UPET 0.3.1 was used with PET-OMat-S to calculate transverse speed of sound, formation energy and mean nearest-neighbour distance. The calculations cover 11 crystals that contain molybdenum. The table below gives the results.

| crystal | structure | transverse speed of sound (km/s) | formation energy (eV/atom) | mean nearest-neighbour distance (Å) |
|---|---|---|---|---|
| Ti2VMoSi8 | C222 | 5.107 | -0.5234 | 2.5038 |
| NbWMoC3 | Amm2 | 4.423 | -0.1992 | 2.2095 |
| HfMo2N3 | C2/m | 4.059 | -0.7879 | 2.1890 |
| Zr3Hf2MoN6 | Cm | 3.780 | -1.5186 | 2.2403 |
| Hf2CrMoN4 | P4mm | 3.141 | -1.0836 | 2.1359 |
| WMoSiC | Pmm2 | 3.115 | -0.0021 | 2.2928 |
| IrRuWMo | Pmmm | 3.016 | -0.1419 | 2.7569 |
| MgAlMo4 | C2/m | 2.881 | 0.0704 | 2.6802 |
| Mo3SiC4 | P-43m | 2.686 | 0.4172 | 1.9475 |
| FeCoPtMo | P4/mmm | 2.638 | -0.1153 | 2.6316 |
| TiMo3 | Fm-3m | 2.539 | -0.1103 | 2.7319 |

For Mo3SiC4, the formation energy is 0.4172 eV/atom. No other crystal in the table reaches this value. At the other end, Zr3Hf2MoN6 has the lowest formation energy, -1.5186 eV/atom. The data show an inverse tendency. A higher transverse speed of sound generally comes with a lower formation energy. The tendency does not hold for every pair. For Ti2VMoSi8, the transverse speed of sound is higher than for Zr3Hf2MoN6 (5.107 km/s and 3.780 km/s), but the formation energy is higher (-0.5234 eV/atom and -1.5186 eV/atom). A further exception concerns NbWMoC3 and Hf2CrMoN4. Of the two, NbWMoC3 has the higher transverse speed of sound: 4.423 km/s compared with 3.141 km/s. Yet the formation energy of NbWMoC3 is higher than that of Hf2CrMoN4: -0.1992 eV/atom compared with -1.0836 eV/atom. The 3 crystals that contain nitrogen have a mean formation energy of -1.1300 eV/atom. The other crystals have a mean formation energy of -0.0756 eV/atom. For Hf2CrMoN4 the transverse speed of sound is 3.141 km/s, and for WMoSiC it is 3.115 km/s. These are close. The formation energy is -1.0836 eV/atom and -0.0021 eV/atom, which is a clear difference.